Here are 6 crystals with the hcp structure, and for each one we've got the degree of spin polarisation near the Fermi level, lattice parameter c, density and mean nearest-neighbour distance, computed with PBE using VASP.

```
crystal  degree of spin polarisation (%)  c (Å)  density (g/cm³)  mean nearest-neighbour distance (Å)
Ho                                    64   5.91            7.957                               3.6348
Co                                    66   4.03            9.038                               2.4748
Tb                                    68   5.78            8.132                               3.5612
Sm                                    82   6.12            6.466                               3.7711
Ni                                    83   4.09            8.927                               2.4834
Tm                                    87   5.93            8.192                               3.6378
```

The range of density runs from 6.466 g/cm³ for Sm up to 9.038 g/cm³ for Co. Density and mean nearest-neighbour distance mostly pull in opposite directions in this table. One exception is Tm against Ho: Tm has the higher density (8.192 g/cm³ versus 7.957 g/cm³), but its mean nearest-neighbour distance is larger, 3.6378 Å versus 3.6348 Å.